## Crystals of space group P4/mmm: calculated band gap and effective electron mass

Calculations with r2SCAN in VASP provided the band gap and effective electron mass of the 9 crystals of space group P4/mmm listed here. The structures used here had been relaxed with PBEsol in a previous step.

| crystal | band gap (eV) | electron mass (mₑ) |
|---|---|---|
| SrCaSn2O6 | 2.3 | 0.233 |
| KSn2BiO6 | 2.5 | 0.380 |
| BaHf2SnO6 | 3.6 | 0.794 |
| LuAl2BiO6 | 3.0 | 0.356 |
| SrZnO2 | 0.4 | 0.124 |
| NaLaSn2O6 | 2.4 | 0.248 |
| CaSn2PbO6 | 2.4 | 0.265 |
| Mg2ZnCdO4 | 0.9 | 0.240 |
| Sr2ZrHfO6 | 4.0 | 0.515 |

Of the crystals listed, BaHf2SnO6 has the largest effective electron mass (0.794 mₑ) and SrZnO2 the smallest (0.124 mₑ). The band gap and the effective electron mass tend to rise together: a larger band gap usually comes with a larger effective electron mass. The tendency fails for SrCaSn2O6 and Mg2ZnCdO4. Although SrCaSn2O6 has the larger band gap, 2.3 eV against 0.9 eV, its effective electron mass of 0.233 mₑ is smaller than the 0.240 mₑ of Mg2ZnCdO4.